I ran LDA calculations in FLEUR for 16 elemental crystals, and the table gives their Fermi velocity and density of states near the Fermi level. The geometries come from a prior relaxation carried out with r2SCAN.

```json
[
  {"crystal": "Sc (fcc)", "mean Fermi velocity (×10⁵ m/s)": 2.6, "DOS within 0.2 eV of the Fermi level (states/eV per atom)": 1.991},
  {"crystal": "Ni (fcc)", "mean Fermi velocity (×10⁵ m/s)": 2.7, "DOS within 0.2 eV of the Fermi level (states/eV per atom)": 1.759},
  {"crystal": "Pt (R-3m)", "mean Fermi velocity (×10⁵ m/s)": 3.5, "DOS within 0.2 eV of the Fermi level (states/eV per atom)": 1.851},
  {"crystal": "La (fcc)", "mean Fermi velocity (×10⁵ m/s)": 4.1, "DOS within 0.2 eV of the Fermi level (states/eV per atom)": 1.986},
  {"crystal": "Nb (hcp)", "mean Fermi velocity (×10⁵ m/s)": 4.7, "DOS within 0.2 eV of the Fermi level (states/eV per atom)": 1.403},
  {"crystal": "Ta (fcc)", "mean Fermi velocity (×10⁵ m/s)": 5.6, "DOS within 0.2 eV of the Fermi level (states/eV per atom)": 1.255},
  {"crystal": "Rh (fcc)", "mean Fermi velocity (×10⁵ m/s)": 6.1, "DOS within 0.2 eV of the Fermi level (states/eV per atom)": 1.310},
  {"crystal": "Ru (hcp)", "mean Fermi velocity (×10⁵ m/s)": 6.5, "DOS within 0.2 eV of the Fermi level (states/eV per atom)": 0.811},
  {"crystal": "Pt (I4/mmm)", "mean Fermi velocity (×10⁵ m/s)": 6.6, "DOS within 0.2 eV of the Fermi level (states/eV per atom)": 1.123},
  {"crystal": "Pb (diamond)", "mean Fermi velocity (×10⁵ m/s)": 8.0, "DOS within 0.2 eV of the Fermi level (states/eV per atom)": 0.287},
  {"crystal": "Sn (hcp)", "mean Fermi velocity (×10⁵ m/s)": 12.0, "DOS within 0.2 eV of the Fermi level (states/eV per atom)": 0.524},
  {"crystal": "Si (I4_1/amd)", "mean Fermi velocity (×10⁵ m/s)": 12.5, "DOS within 0.2 eV of the Fermi level (states/eV per atom)": 0.356},
  {"crystal": "Al (P6_3/mmc)", "mean Fermi velocity (×10⁵ m/s)": 12.7, "DOS within 0.2 eV of the Fermi level (states/eV per atom)": 0.405},
  {"crystal": "Ag (R-3m)", "mean Fermi velocity (×10⁵ m/s)": 13.2, "DOS within 0.2 eV of the Fermi level (states/eV per atom)": 0.280},
  {"crystal": "Ag (hcp)", "mean Fermi velocity (×10⁵ m/s)": 13.4, "DOS within 0.2 eV of the Fermi level (states/eV per atom)": 0.285},
  {"crystal": "Ag (P6_3/mmc)", "mean Fermi velocity (×10⁵ m/s)": 13.5, "DOS within 0.2 eV of the Fermi level (states/eV per atom)": 0.280}
]
```

The density of states near the Fermi level and the Fermi velocity tend to move in opposite directions in this set. Against this trend, La has a Fermi velocity of 4.1 ×10⁵ m/s, which is higher than the 2.7 ×10⁵ m/s of Ni, although its density of states near the Fermi level of 1.986 states/eV per atom is higher than the 1.759 states/eV per atom of Ni.